Films with (100) faces: minimum direct gap, ionisation energy and electron affinity

Below are 9 films with (100) faces. The minimum direct gap, ionisation energy and electron affinity shown for them are optB88-vdW results from SIESTA 5.4.2. The geometries were fixed in advance. They had been relaxed with r2SCAN.

| crystal | crystal structure | film | minimum direct gap (eV) | ionisation energy (eV) | electron affinity (eV) |
|---|---|---|---|---|---|
| YClO(100) | P4/nmm | 5.8 Å | 4.0 | 6.07 | 2.2 |
| LiC(100) | Immm | 10.9 Å | 3.6 | 6.10 | 2.8 |
| Sr2TiSnO6(100) | P4/mbm | 11.3 Å | 2.3 | 6.19 | 3.9 |
| AlGa2Sb3(100) | Imm2 | 4.3 Å | 1.4 | 4.91 | 3.7 |
| Mg2Cd2HgTeSe4(100) | C2 | 9.7 Å | 1.3 | 5.98 | 4.8 |
| AlGa4As5(100) | Imm2 | 8.1 Å | 1.2 | 5.12 | 3.9 |
| Ge(100) | P4_32_12 | 14.8 Å, H-capped | 1.0 | 5.02 | 4.1 |
| AlIn2As3(100) | I-4m2 | 6.3 Å | 0.9 | 5.07 | 4.6 |
| LaZnSbO(100) | P4/nmm | 8.4 Å | 0.6 | 2.94 | 2.3 |

The minimum direct gap and the ionisation energy tend to move together. A larger minimum direct gap usually comes with a higher ionisation energy. There can be exceptions. Compare YClO(100) with Sr2TiSnO6(100). The minimum direct gap is 4.0 eV for YClO(100) and 2.3 eV for Sr2TiSnO6(100). The ionisation energy is 6.07 eV for YClO(100) and 6.19 eV for Sr2TiSnO6(100). So here the trend breaks, since the ionisation energy of YClO(100) is lower.